Calculated change in volume per atom and distance to the site's neighbours of zinc-doped crystals

For 12 zinc-doped crystals, the table lists the change in volume per atom and distance to the site's neighbours as computed with PBE. I ran all calculations in VASP.

| crystal | crystal structure | defect | change in volume (%) | mean distance to neighbours (Å) |
|---|---|---|---|---|
| GaAlN2 | I-42d | Zn-doped, cell of 32 atoms | 1.0 | 2.022 |
| Al6CuAg | Pmmm | Zn-doped, cell of 32 atoms | 0.8 | 2.801 |
| Cu | fcc | Zn-doped, cell of 27 atoms | 0.6 | 2.585 |
| Al3Ga2InN6 | Cm | Zn-doped, cell of 36 atoms | 0.3 | 2.038 |
| Al3Pd2 | P-3m1 | Zn-doped, cell of 30 atoms | 0.1 | 2.605 |
| Ir | fcc | Zn-doped, cell of 27 atoms | −0.1 | 2.739 |
| CaPt2 | cubic Laves | Zn-doped, cell of 24 atoms | −0.1 | 2.657 |
| V3Ga | Pm-3n | Zn-doped, cell of 32 atoms | −0.1 | 2.687 |
| Al | fcc | Zn-doped, cell of 36 atoms | −0.2 | 2.850 |
| Ga3SbAs2 | I-4m2 | Zn-doped, cell of 30 atoms | −1.0 | 2.496 |
| GaSb | wurtzite | Zn-doped, cell of 36 atoms | −1.0 | 2.646 |
| Na2TaNbO6 | R3 | Zn-doped, cell of 30 atoms | −1.9 | 2.379 |

The distance to the site's neighbours does not follow the change in volume per atom in any clear way here. The mean change in volume per atom is 0.4 % for the 5 crystals that contain aluminium and −0.5 % for those that do not.